Films that contain niobium: density of states near the Fermi level and mean nearest-neighbour distance

For each of 11 films that contain niobium, the table gives the density of states near the Fermi level and mean nearest-neighbour distance as calculated with PBEsol in the unnamed plane-wave code.

| crystal | crystal structure | film | DOS within 0.2 eV of the Fermi level (states/eV per atom) | mean nearest-neighbour distance (Å) |
|---|---|---|---|---|
| Nb4O5(001) | P4_2/nmc | 7.2 Å | 0.28 | 2.04 |
| NbO(110) | – | 8 Å, Nb at the surface | 0.68 | 2.05 |
| Hf2TiNbC4(010) | C2/m | 6.4 Å | 0.40 | 2.08 |
| Nb2AlN3(100) | C2/m | 4.7 Å | 0.52 | 2.09 |
| Nb2WCN2(010) | Amm2 | 4.4 Å | 0.77 | 2.09 |
| TaNbC2(010) | C2/m | 4.7 Å | 0.62 | 2.16 |
| HfTaNbC3(010) | Imm2 | 11.2 Å | 0.41 | 2.18 |
| NbNi4P2(001) | P4_2/mnm | 8.8 Å | 0.79 | 2.25 |
| NbPSe(100) | Immm | 6.9 Å | 0.61 | 2.44 |
| NbW2Mo3(100) | C2/m | 9.5 Å | 0.81 | 2.64 |
| Ta2Nb6Ru(101) | – | 9 Å, Ta at the surface | 1.01 | 2.65 |

Values of mean nearest-neighbour distance range from 2.04 Å for Nb4O5(001) to 2.65 Å for Ta2Nb6Ru(101). Where the density of states near the Fermi level is higher, the mean nearest-neighbour distance is mostly larger too. Compare NbO(110) with HfTaNbC3(010): the density of states near the Fermi level is 0.68 states/eV per atom against 0.41 states/eV per atom, so higher for NbO(110), while the mean nearest-neighbour distance of NbO(110) is smaller, 2.05 Å against 2.18 Å.